# Calculated volume per atom, transverse speed of sound and Poisson's ratio, crystals of space group Pm

Runs in UPET 0.3.1 with PET-OMat-S gave the volume per atom, transverse speed of sound and Poisson's ratio of the 16 crystals of space group Pm listed in the table.

```
crystal	volume per atom (Å³)	transverse speed of sound (km/s)	Poisson's ratio
MgCdCu2O4	12.8	1.97	0.406
Ni3PdSi2Ge2	13.7	2.69	0.333
ZrCu2PbSe4	23.2	1.93	0.319
CoNiPt2Ge4	15.2	2.29	0.318
Co2PdRuGe4	14.6	2.66	0.317
PtIrSi2	14.9	2.67	0.306
CoRu3Si3Ge	13.6	3.42	0.295
Ti3CoSi4	14.1	3.91	0.295
ZrNbW2Si4	15.4	3.20	0.288
Al8FeRuOs2	13.9	3.31	0.282
Al4SbAs2P	24.3	3.20	0.264
Al2Ga2Sb2AsP	26.1	2.74	0.252
Al4PN3	12.7	5.42	0.251
Ga4Sb2AsP	26.1	2.53	0.247
ZrHfCN	12.4	4.02	0.221
W3MoSi7Ge	13.9	4.08	0.203
```

- The table showed a tendency for the Poisson's ratio to be lower in crystals whose transverse speed of sound was higher.
- One case ran the other way: CoRu3Si3Ge, with the higher transverse speed of sound (3.42 km/s against 2.53 km/s for Ga4Sb2AsP), had a Poisson's ratio of 0.295, higher than the 0.247 of Ga4Sb2AsP.
- Ti3CoSi4 and Al2Ga2Sb2AsP also went against the trend. Ti3CoSi4 had the higher transverse speed of sound of the two (3.91 km/s against 2.74 km/s), but its Poisson's ratio was higher, at 0.295 against 0.252 for Al2Ga2Sb2AsP.
- The highest Poisson's ratio in the table was found for MgCdCu2O4, at 0.406. The lowest Poisson's ratio was that of W3MoSi7Ge, at 0.203.
- For the 4 crystals that contain phosphorus, the mean Poisson's ratio came to 0.254. For the remaining crystals it came to 0.299.